We run PBE calculations in VASP on 6 crystals that contain bromine and collect their density and volume per atom in the table below. The formula alone fixes the mean atomic mass, so that column needs no calculation.

| crystal | structure | mean atomic mass (u) | density (g/cm³) | volume per atom (Å³) |
|---|---|---|---|---|
| Re2Br | R-3m | 150.77 | 12.10 | 20.69 |
| TaBr | zinc blende | 130.43 | 8.77 | 24.71 |
| HfBr2F2 | P4/mbm | 75.26 | 7.11 | 17.58 |
| Bi2Br3 | R-3c | 131.53 | 6.41 | 34.10 |
| MgPbBr3 | cubic perovskite | 94.24 | 5.33 | 29.37 |
| RbBr | P3_221 | 82.69 | 3.18 | 43.17 |

If we scan the density column, Re2Br comes out on top and RbBr ends up at the bottom. When the density goes up, the volume per atom mostly goes down.

One exception shows up with Re2Br and HfBr2F2: Re2Br has the higher density (12.10 g/cm³ against 7.11 g/cm³), and still its volume per atom is larger, 20.69 Å³ against 17.58 Å³. Re2Br has the larger volume per atom, yet it is the denser of the two. The reason is that its atoms are heavier on average, 150.77 u against 75.26 u for HfBr2F2. Density is mean atomic mass over volume per atom, so the heavier atoms more than make up for the extra room.